**Table of minimum optical phonon frequency, maximum zone-centre phonon frequency without LO shift and Young's modulus for crystals of space group Cm that contain phosphorus**

The table lists the minimum optical phonon frequency, maximum zone-centre phonon frequency without LO shift and Young's modulus of 7 crystals of space group Cm that contain phosphorus. All values were calculated with SevenNet-l3i5+D3(BJ) in SevenNet.

```
crystal      min. optical phonon at Γ (cm⁻¹)  max. phonon at Γ, no LO shift (cm⁻¹)  Young's modulus (GPa)
Al3In5As4P4                             47.6                                   401                     78
AlIn4As4P                               49.2                                   375                     66
SiGe2P3                                 53.0                                   465                     47
Al3Ga5As4P4                             59.8                                   427                     90
KPTeH2O3                                64.8                                  2434                     29
AlGa4As4P                               68.3                                   360                     80
KPH2SeO3                                77.3                                  2503                     34
```

The Young's modulus is highest for Al3Ga5As4P4 and lowest for KPTeH2O3. The values are 90 GPa and 29 GPa. Sorting by Young's modulus roughly reverses the order by maximum zone-centre phonon frequency without LO shift. Crystals with a higher Young's modulus mostly have a lower maximum zone-centre phonon frequency without LO shift. One exception is Al3Ga5As4P4. It has a higher Young's modulus than AlIn4As4P (90 GPa against 66 GPa), but its maximum zone-centre phonon frequency without LO shift is higher (427 cm⁻¹ against 375 cm⁻¹). 4 crystals in the table contain aluminium. Their mean Young's modulus is 78 GPa, against 37 GPa for the rest.